# Crystals that contain zirconium compared by density, shear modulus, Debye temperature and longitudinal speed of sound

Here we look at 13 crystals that contain zirconium. For each one, the table gives the density, shear modulus, Debye temperature and longitudinal speed of sound, calculated with SevenNet-0 using SevenNet 0.13.0.

```
crystal        structure  density (g/cm³)  shear modulus (GPa)  elastic Debye temperature (K)  longitudinal speed of sound (km/s)
ZrTaSe2            P-6m2             7.87                   28                         224.66                                 3.9
ZrNiSn      half-Heusler             7.63                   30                         247.91                                 4.5
ZrHfW3Mo             R3m            13.66                   44                         229.71                                 4.5
ZrSiC2                Cm             4.48                   52                         481.74                                 7.3
Ca6ZrO8            Fm-3m             3.41                   59                         558.01                                 7.2
Ba3Zr2O7          I4/mmm             5.87                   63                         425.12                                 5.8
ZrWN                P3m1            11.37                   68                         339.53                                 5.1
ZrHfGe2O8          I-4m2             6.24                   80                         519.41                                 6.9
Zr4HfP3C2           R-3m             6.76                   81                         454.28                                 6.2
ZrHfSiGeO8         I-4m2             5.95                   86                         558.71                                 7.3
ZrHf2SnO8           Pmmm             7.49                   86                         481.92                                 6.4
ZrInCN            P4/mmm             7.45                  102                         522.36                                 6.8
ZrTi2NbN4         P4/mmm             6.48                  115                         636.13                                 8.3
```

Crystals with a higher density mostly have a lower longitudinal speed of sound. ZrInCN and Ba3Zr2O7 go against this. With 7.45 g/cm³, ZrInCN has the higher density (for Ba3Zr2O7 it is 5.87 g/cm³), but the longitudinal speed of sound of ZrInCN, 6.8 km/s, is higher than that of Ba3Zr2O7, 5.8 km/s. ZrTi2NbN4 and Ca6ZrO8 are another exception: ZrTi2NbN4 has the higher density (6.48 g/cm³ against 3.41 g/cm³), yet its longitudinal speed of sound is higher than that of Ca6ZrO8 (8.3 km/s against 7.2 km/s). These results don't tell us which crystals can be made in practice. Some of the crystals here exist only on paper.